Crystals of space group I-4m2 that contain selenium: density, effective electron mass and lattice parameter a

For 14 crystals of space group I-4m2 that contain selenium we calculated density, effective electron mass and lattice parameter a with PBEsol, using Quantum ESPRESSO, and collected the results in the table.

```
crystal     density (g/cm³)  electron mass (mₑ)  a (Å)
Zn5TeSe4                5.5               0.086   4.05
Cd5TeSe2S2              5.4               0.057   4.30
Mg3Hg2Se5               5.3               0.090   4.28
MgCd4Se5                5.2               0.081   4.29
Cd3SeS2                 5.1               0.084   4.19
Zn5TeSe2S2              5.1               0.110   3.98
Zn4CdSe3S2              5.1               0.109   3.95
MgCd2Se3                4.9               0.103   4.29
MgZn2Se3                4.6               0.122   4.04
MgScSe2I                4.1               0.585   4.26
Mg5TeSe4                3.4               0.188   4.28
Mg3Be2Se4S              3.4               0.264   3.86
Mg3SeS2                 2.5               0.231   4.07
Mg5SeS4                 2.4               0.241   4.04
```

Crystals with a higher density mostly have a smaller effective electron mass. An exception appears with MgScSe2I (density 4.1 g/cm³, effective electron mass 0.585 mₑ) and Mg3SeS2 (density 2.5 g/cm³, effective electron mass 0.231 mₑ): the crystal with the higher density, MgScSe2I, has the larger effective electron mass. Of the crystals in the table, 5 contain cadmium. Their mean effective electron mass is 0.087 mₑ, and that of the others is 0.213 mₑ. MgScSe2I tops the table in effective electron mass with 0.585 mₑ, while Cd5TeSe2S2 comes last with 0.057 mₑ.